We calculate the band gaps of 15 crystals that contain lithium with HSE06@PBE, using GPAW, and collect the results in the table below. We first relax all structures with PBE and then run the calculations on them. Unlike the other columns, the mean atomic mass results from the formula alone.

```
crystal,band gap (eV),mean atomic mass (u)
Li5TaSe5 (C2/m),1.30,56
LiBeP (P4/nmm),1.82,16
LiAsO2 (R-3m),2.10,28
LiAgF2 (P4/mmm),2.14,38
Li3Al2GaO6 (P31m),3.04,20
Li6Br3N (Fm-3m),3.30,30
LiTaO3 (Pnma),4.33,47
CsLiICl (R3m),4.54,76
NaLiBi2F12 (R-3m),4.69,42
LiCdPO4 (I-4),4.82,31
BaSrLi8B4O12 (Cmmm),5.73,20
Li2NbOF5 (P3_1),6.36,24
RbLiSO4 (P6_3),7.07,27
LiAlSi2O6 (C2/c),7.23,19
Cs2LiInF6 (Fm-3m),7.42,50
```

The largest value of the band gap belongs to Cs2LiInF6 (7.42 eV) and the smallest to Li5TaSe5 (1.30 eV). In this table the band gap and the mean atomic mass show no clear relation.